Computed minimum direct gap, electron affinity and ionisation energy for films with (100) faces

For 10 films with (100) faces, the table gives the minimum direct gap, electron affinity and ionisation energy, all calculated in GPAW 26.7.0 at the PBEsol+D3(BJ) level. All geometries were relaxed with r2SCAN first, and the values here were calculated on those.

| crystal | crystal structure | film | minimum direct gap (eV) | electron affinity (eV) | ionisation energy (eV) |
|---|---|---|---|---|---|
| GeO2(100) | rutile | 11.1 Å | 1.98 | 6.18 | 8.150 |
| SnSiO4(100) | P-42_1m | 6.8 Å | 2.16 | 5.48 | 7.639 |
| AlGaInN3(100) | P2_1 | 9.8 Å | 1.34 | 4.10 | 5.436 |
| Ga2AsN(100) | Pmn2_1 | 7.1 Å | 1.40 | 4.01 | 5.284 |
| Ga2SeS(100) | Pmn2_1 | 9.3 Å | 1.46 | 4.13 | 5.231 |
| Ga5As3P2(100) | Imm2 | 7.9 Å | 1.07 | 4.07 | 5.147 |
| Ga3Sb2As(100) | I-4m2 | 4.2 Å | 0.84 | 3.87 | 4.713 |
| B2Te5(100) | I4/m | 7.6 Å | 0.87 | 3.83 | 4.672 |
| Ge2Sn(100) | C2/m | 6.3 Å, H-capped | 0.87 | 3.65 | 4.503 |
| Si5C(100) | I-4m2 | 3.6 Å, H-capped | 0.86 | 3.47 | 4.335 |

The minimum direct gap ranges from 0.84 eV for Ga3Sb2As(100) up to 2.16 eV for SnSiO4(100). On the whole, a larger electron affinity goes along with a larger minimum direct gap in this table. Not every pair fits. The electron affinity of Ga3Sb2As(100) is larger than that of Ge2Sn(100) (3.87 eV against 3.65 eV), and still the minimum direct gap of Ga3Sb2As(100) is smaller (0.84 eV against 0.87 eV).